Films that contain manganese: calculated mean nearest-neighbour distance and maximum atomic spin moment

What follows is a table of 14 films that contain manganese with their mean nearest-neighbour distance and maximum atomic spin moment, each value calculated with PBE in GPAW.

```
crystal           crystal structure                     film  mean nearest-neighbour distance (Å)  max. spin moment of an atom (μB)
MnB(001)                       Pnma                    6.2 Å                               1.9269                               2.4
Mn2HgS3(100)                   Imm2                    8.1 Å                               2.3927                               4.2
MnFe2Co(110)                   P4mm                    8.0 Å                               2.4175                               3.0
MnFe2Ni(110)                   Pmmm                    4.1 Å                               2.4237                               3.6
Mn2Fe4Ni3(10-10)                  –  10 Å, Mn at the surface                               2.4612                               3.6
Mn2FeGe(100)                   Ama2                    4.2 Å                               2.4993                               3.1
MnAlGe(100)                       –  10 Å, Mn at the surface                               2.5098                               2.7
Mn2Fe2Ni(001)                     –   7 Å, Mn at the surface                               2.5165                               3.6
MnInNi2(110)                Heusler                    6.4 Å                               2.5402                               3.7
Nb5Mn3Fe2(010)                    –  11 Å, Fe at the surface                               2.5617                               1.7
YMnAs2(100)                  P4/nmm                    7.7 Å                               2.5660                               2.7
MnCrTe2(11-20)                  R3m                    6.6 Å                               2.6558                               4.0
MnTe(11-20)               NiAs type                    8.4 Å                               2.7588                               3.8
MnBi(10-10)               NiAs type                   14.9 Å                               2.8248                               3.5
```

No crystal in the table has a mean nearest-neighbour distance above that of MnBi(10-10), which is 2.8248 Å, or below that of MnB(001), which is 1.9269 Å. The mean nearest-neighbour distance and the maximum atomic spin moment do not seem to be connected in any obvious way here. With a mean nearest-neighbour distance of 2.5402 Å, MnInNi2(110) is almost level with Nb5Mn3Fe2(010) at 2.5617 Å, but the maximum atomic spin moment is 3.7 μB for MnInNi2(110) and 1.7 μB for Nb5Mn3Fe2(010).